**Crystals of four elements compared by minimum direct gaps**

Using PBEsol in SIESTA 5.4.2, minimum direct gaps were calculated for 10 crystals of four elements, and the table gives the results. The crystal structures were relaxed beforehand with another method, r2SCAN. Unlike the other columns, the mean atomic mass comes from the formula, not from the calculations.

| crystal | minimum direct gap (eV) | mean atomic mass (u) |
|---|---|---|
| AlInSbP (R3m) | 0.157 | 74 |
| AlIn7AsP7 (Pm) | 0.706 | 70 |
| SrLuCuS3 (Cmcm) | 1.419 | 70 |
| YCu3Bi2O6 (C2/m) | 1.616 | 66 |
| ZrHfPb2O6 (Pmm2) | 2.379 | 78 |
| ZrSi3Ge2N8 (Cc) | 2.813 | 31 |
| LaLuGa2O6 (I-42m) | 3.730 | 55 |
| Sr2CaHf3O9 (P4/mmm) | 3.920 | 60 |
| NaLaHf2O6 (Imm2) | 4.033 | 61 |
| ZrHfSi2O8 (Pm) | 4.204 | 38 |

Of the crystals in the table, ZrHfSi2O8 has the largest minimum direct gap, 4.204 eV, and AlInSbP the smallest minimum direct gap, 0.157 eV. Crystals with a larger minimum direct gap mostly have a lower mean atomic mass, though not without exceptions. NaLaHf2O6 runs against this: its minimum direct gap is larger than that of ZrSi3Ge2N8 (4.033 eV against 2.813 eV), yet its mean atomic mass, 61 u, is higher than the 31 u of ZrSi3Ge2N8. Taking the 6 crystals that contain oxygen as one group, their mean minimum direct gap is 3.314 eV, against 1.274 eV for the rest.